**Computed values for crystals that contain lead: effective electron mass, minimum direct gap and effective hole mass**

Calculated effective electron mass, minimum direct gap and effective hole mass are given for 16 crystals that contain lead. The calculations were done with LDA in CP2K 2026.2.

```
crystal,structure,electron mass (mₑ),minimum direct gap (eV),hole mass (mₑ)
HgPbTe2,P6_3mc,0.111,0.6,0.4
Pb7Bi4Se13,C2/m,0.122,0.3,1.1
Cd4PbTe4Se,R3m,0.172,0.5,0.3
Cs2Pb2IBr5,Cmmm,0.181,1.3,0.1
PbS,P6_3/mmc,0.219,1.1,0.2
Mg3Pb5Te6Se2,Cm,0.222,0.7,0.5
SnPbO3,P4mm,0.276,2.1,0.9
Si4PbC5,I-4,0.308,2.4,0.5
PbZrO3,P4mm,0.310,2.4,0.5
SiPbC2,P3m1,0.318,1.7,0.4
MgPbTeSe,P3m1,0.356,1.3,0.4
PbSbAsO6,P-31c,0.359,2.2,0.6
Zn4Pb4SeS7,Cm,0.426,1.6,0.6
Mg4Pb4SeS7,Cm,0.746,1.5,0.3
ZrTiPb2O6,P4mm,0.773,1.9,0.5
Y2SnPbO6,R-3,1.112,3.2,4.3
```

The minimum direct gap ranges from 0.3 eV for Pb7Bi4Se13 to 3.2 eV for Y2SnPbO6. In most cases, a larger minimum direct gap goes with a larger effective electron mass. Exceptions may occur. One exception is Si4PbC5 compared with Mg4Pb4SeS7: Si4PbC5 has the larger minimum direct gap of the two (2.4 eV against 1.5 eV), yet its effective electron mass is smaller (0.308 mₑ against 0.746 mₑ). Of these crystals, 5 contain oxygen. Their mean minimum direct gap is 2.4 eV. For the others, it is 1.2 eV.